The table collects calculated formation energy and net spin moment per atom for 17 crystals that contain oxygen. The method was r2SCAN, and the program VASP 6.6.1.

```
crystal,formation energy (eV/atom),net moment per atom (μB)
TaFeO4 (Cmm2),-2.492,0.83
NaLaRu2O6 (P4/mmm),-1.947,0.40
La3Al2FeO9 (Cmmm),-3.359,0.33
Sr2ScRuO6 (C2/m),-2.805,0.30
Co2NiO4 (spinel),-1.274,0.29
ZnCuO2 (P4/nmm),-1.080,0.25
TiNbV2O8 (Cmmm),-2.921,0.25
Nb2Cu3O8 (P-1),-1.926,0.23
Mg4NiO5 (C2/m),-2.676,0.20
CrIn2TeO8 (Cmmm),-1.670,0.17
Hf2NbVO8 (I-4),-3.340,0.17
Lu2WMoO8 (Immm),-2.862,0.17
HfTi2MoO8 (Imm2),-3.133,0.17
Ca2PtRhO6 (C2/m),-1.884,0.10
LaSc2TiO6 (R3),-3.587,0.10
LaTiAl2O6 (P-3m1),-3.177,0.10
TiWSi2O8 (Imm2),-2.669,0.03
```

Ordering the crystals by net spin moment per atom does not bring any evident order to their formation energy. The 5 crystals that contain titanium have a mean net spin moment per atom of 0.13 μB, the others one of 0.29 μB. The net spin moment per atom ranges from 0.03 μB for TiWSi2O8 to 0.83 μB for TaFeO4.